Films that contain aluminium, calculated surface energy and mean nearest-neighbour distance

The surface energy and mean nearest-neighbour distance given here for 11 films that contain aluminium come from MACE-MPA-0 calculations in MACE 0.3.16.

| crystal | crystal structure | film | surface energy (J/m²) | mean nearest-neighbour distance (Å) |
|---|---|---|---|---|
| Sc2AlN3(100) | C2/m | 13.8 Å | 2.49 | 2.0396 |
| Ti3Al2Mo(10-10) | P-3m1 | 3.9 Å | 1.99 | 2.6416 |
| Ti2AlRu(110) | P4/mmm | 6.6 Å | 1.77 | 2.6397 |
| Al2CS(11-20) | R3m | 6.9 Å | 1.12 | 2.0038 |
| Al2CuAg(110) | P4mm | 6.0 Å | 0.92 | 2.6397 |
| SrAl4(100) | I4/mmm | 6.6 Å | 0.85 | 2.8061 |
| AlP(110) | zinc blende | 5.8 Å | 0.84 | 2.3227 |
| Al2PN(11-20) | P3m1 | 5.2 Å | 0.82 | 1.9681 |
| Al7Cu(110) | Pmmm | 4.6 Å | 0.71 | 2.7548 |
| Al4GaAs5(010) | Cm | 8.0 Å | 0.63 | 2.4520 |
| AlInSbAs(11-20) | R3m | 4.3 Å | 0.34 | 2.5538 |

Knowing the mean nearest-neighbour distance says little here about the surface energy. With almost equal mean nearest-neighbour distance, 2.6416 Å for Ti3Al2Mo(10-10) and 2.6397 Å for Al2CuAg(110), the two differ clearly in surface energy: 1.99 J/m² against 0.92 J/m².